Band gap and formation energy computed for crystals that contain yttrium

The table lists band gap and formation energy for 14 crystals that contain yttrium, calculated with r2SCAN+rVV10 in the unnamed plane-wave code.

```
crystal           band gap (eV)  formation energy (eV/atom)
Y2CoSn8 (P4/mmm)            0.0                      -0.285
Y2In8Co (P4/mmm)            0.0                      -0.408
YNiC2 (Amm2)                0.0                      -0.501
Y2Al8Co (P4/mmm)            0.0                      -0.458
YAl5N6 (C2/m)               2.4                      -1.408
YCuCl2F2 (P4mm)             1.3                      -2.600
YTaO4 (P2/c)                4.6                      -3.627
YBi3Se2O4 (Amm2)            1.9                      -1.693
Y2Ga8Co (P4/mmm)            0.0                      -0.508
YSc2In2N5 (Imm2)            1.4                      -1.270
YPbPI2 (P-6m2)              0.9                      -0.759
LaY3O6 (P3m1)               4.5                      -3.830
YSc3AlN5 (R3m)              0.4                      -1.964
LaYNb2O8 (C2)               4.1                      -3.485
```

On the whole, the formation energy is lower where the band gap is larger. Compared with YCuCl2F2, YAl5N6 has the larger band gap (2.4 eV against 1.3 eV), yet its formation energy of -1.408 eV/atom is higher than the -2.600 eV/atom of YCuCl2F2. Likewise, YSc2In2N5 has a larger band gap than YSc3AlN5 (1.4 eV against 0.4 eV), and its formation energy (-1.270 eV/atom) is nonetheless higher than that of YSc3AlN5 (-1.964 eV/atom).